Electron affinity and minimum direct gap for a set of films that contain oxygen

The following 6 films that contain oxygen were calculated with HSE06@PBE in GPAW 26.7.0, and the table gives their electron affinity and minimum direct gap. The crystal structures had been relaxed with PBE before these calculations.

| crystal | crystal structure | film | electron affinity (eV) | minimum direct gap (eV) |
|---|---|---|---|---|
| ZrGeO4(010) | Cmmm | 16.9 Å | 5.721 | 2.79 |
| Ge2N2O(110) | Imm2 | 8.8 Å | 4.821 | 3.08 |
| TaNO(001) | P2_1/c | 7.7 Å | 4.400 | 3.28 |
| Ga2O3(0001) | – | 9 Å, Ga at the surface | 3.862 | 4.37 |
| LiGeBO4(100) | I-4 | 4.6 Å | 2.700 | 5.61 |
| ZrHfO4(001) | P2_1/c | 10.8 Å | 2.419 | 5.31 |

- The minimum direct gap and the electron affinity broadly move in opposite directions: a larger minimum direct gap usually comes with a smaller electron affinity.
- A counterexample is LiGeBO4(100) against ZrHfO4(001): its minimum direct gap is larger (5.61 eV against 5.31 eV), but its electron affinity of 2.700 eV is larger than the 2.419 eV of ZrHfO4(001).
- In this table the electron affinity is largest for ZrGeO4(010) and smallest for ZrHfO4(001), with values of 5.721 eV and 2.419 eV.